This table records the calculated density of states near the Fermi level, surface energy and work function for 8 films that contain selenium. All calculations were done with r2SCAN in GPAW 26.7.0.

| crystal | crystal structure | film | DOS within 0.2 eV of the Fermi level (states/eV per atom) | surface energy (J/m²) | work function (eV) |
|---|---|---|---|---|---|
| TlAuSe2(100) | I-4m2 | 5.5 Å | 0.710 | 0.1 | 5.053 |
| YSe(001) | rock salt | 11.4 Å | 0.457 | 0.5 | 2.820 |
| PdSe2(001) | Pa-3 | 12.5 Å | 0.394 | 0.3 | 5.011 |
| Al2GaInTe3Se(010) | Immm | 5.8 Å | 0.367 | 0.2 | 4.125 |
| Cd2TeSe(100) | P4/nmm | 6.3 Å | 0.292 | 0.6 | 4.918 |
| Cd2SeS(11-20) | R-3m | 5.9 Å | 0.271 | 0.8 | 5.035 |
| TaNbSe8(100) | P422 | 17.6 Å | 0.256 | 0.1 | 5.456 |
| Cu2GeSe3(010) | Imm2 | 5.8 Å | 0.166 | 0.3 | 4.892 |

Of the crystals in the table, TlAuSe2(100) had the highest density of states near the Fermi level, at 0.710 states/eV per atom, and Cu2GeSe3(010) the lowest density of states near the Fermi level, at 0.166 states/eV per atom. In this table, the density of states near the Fermi level and the surface energy showed no clear relation.